Computed band gaps of crystals that contain antimony

I calculated the band gaps of 8 crystals that contain antimony with WC in Quantum ESPRESSO 7.5, and the results are in the table below. These values were computed on structures that had already been relaxed with r2SCAN. Unlike the other columns, the mean atomic mass was not calculated but taken from the formula.

```
crystal,structure,mean atomic mass (u),band gap (eV)
InSb,I-4m2,118.3,0.00
Al3InSb4,I-42m,85.4,0.84
AlIn3Sb2N2,Cmm2,80.4,0.00
TiCoSb,half-Heusler,76.2,1.08
AlBSb2,P3m1,70.3,0.00
V3Sb,Pm-3n,68.6,0.00
BiSbO4,Cmmm,65.8,0.93
Al3SbAsP,P3m1,51.4,0.47
```

Knowing the mean atomic mass of one of these crystals doesn't tell you much about its band gap.

The band gaps here come from WC, and those are usually smaller than measured ones.